Table of band gap and ionisation energy: films that contain aluminium

This entry records band gap and ionisation energy for 7 films that contain aluminium. None of the values are measured: each comes from a PBEsol+D3 calculation in GPAW 26.7.0. These runs used structures relaxed previously with PBE.

| crystal | crystal structure | film | band gap (eV) | ionisation energy (eV) |
|---|---|---|---|---|
| Al3Ga3Sb3As2P(10-10) | P31m | 12.5 Å | 0.6 | 4.774 |
| GaAlP2(100) | P-4m2 | 9.7 Å | 1.0 | 5.545 |
| Al2PN(11-20) | P3m1 | 8.7 Å | 1.0 | 4.996 |
| AlIn2AsP2(11-20) | P3m1 | 4.2 Å | 1.9 | 5.465 |
| GaAlN2(100) | Pmn2_1 | 9.5 Å | 2.3 | 5.926 |
| LiAlO2(001) | P4_12_12 | 7.9 Å | 3.7 | 6.307 |
| Al2O3(0001) | R-3c | 8.7 Å | 4.7 | 6.550 |

By and large, the band gap rises with the ionisation energy. Crystals whose ionisation energy is higher tend to have a band gap that is larger. It does not hold for GaAlP2(100) against AlIn2AsP2(11-20): ionisation energy 5.545 eV against 5.465 eV, but band gap 1.0 eV against 1.9 eV, so the band gap of GaAlP2(100) is smaller.